Here are net spin moment per atom and volume per atom of 8 crystals that contain manganese. Every number comes from a PBEsol calculation in CP2K.

| crystal | net moment per atom (μB) | volume per atom (Å³) |
|---|---|---|
| Mn2CoNi (P4/mmm) | 2.21 | 11.70 |
| Mn2SeS (R-3m) | 0.00 | 17.60 |
| MnS (R-3m) | 0.00 | 16.00 |
| Mn3BiO8 (R-3m) | 0.67 | 12.77 |
| MnInF3 (R3m) | 1.00 | 15.08 |
| MnCu2SnSe4 (Pmm2) | 0.55 | 23.69 |
| MnFe2Ni2Pd (Cm) | 1.76 | 12.06 |
| SrMnBi2 (I4/mmm) | 0.00 | 29.86 |

Of all entries, SrMnBi2 has the largest volume per atom, at 29.86 Å³. Mn2CoNi has the smallest, at 11.70 Å³. As net spin moment per atom goes up, volume per atom mostly goes down: entries with a larger net spin moment per atom usually show a smaller volume per atom. MnCu2SnSe4 and MnS do not fit the tendency. The net spin moment per atom of MnCu2SnSe4 is larger (0.55 μB against 0.00 μB), while its volume per atom is larger (23.69 Å³ against 16.00 Å³).